**Computed distance to the site's neighbours and maximum gap near the Fermi level for calcium-doped crystals**

All distance to the site's neighbours and maximum gap near the Fermi level values for the 7 calcium-doped crystals below were calculated in VASP 6.6.1 at the r2SCAN level.

```
crystal	crystal structure	defect	mean distance to neighbours (Å)	max. gap near the Fermi level (eV)
SnO2	P4_2/mnm	Ca-doped, cell of 24 atoms	2.25	2.046
Na3AgO2	Ibam	Ca-doped, cell of 24 atoms	2.32	1.410
YAsO4	I4_1/a	Ca-doped, cell of 24 atoms	2.42	4.639
MgSe	wurtzite	Ca-doped, cell of 36 atoms	2.79	3.330
CdSe	wurtzite	Ca-doped, cell of 36 atoms	2.81	1.214
Mg2Si	antifluorite	Ca-doped, cell of 24 atoms	2.83	0.562
K4CdAs2	R-3m	Ca-doped, cell of 28 atoms	3.65	0.888
```

There is a general tendency for the distance to the site's neighbours to be smaller in crystals whose maximum gap near the Fermi level is larger. The tendency does not hold for every pair. Ca-doped YAsO4 has the larger maximum gap near the Fermi level (4.639 eV against 2.046 eV for Ca-doped SnO2), yet its distance to the site's neighbours of 2.42 Å is larger than that of Ca-doped SnO2, at 2.25 Å. A further exception concerns Ca-doped MgSe and Ca-doped Na3AgO2: Ca-doped MgSe has the larger maximum gap near the Fermi level of the two, 3.330 eV against 1.410 eV, yet its distance to the site's neighbours is larger than that of Ca-doped Na3AgO2, with 2.79 Å compared with 2.32 Å.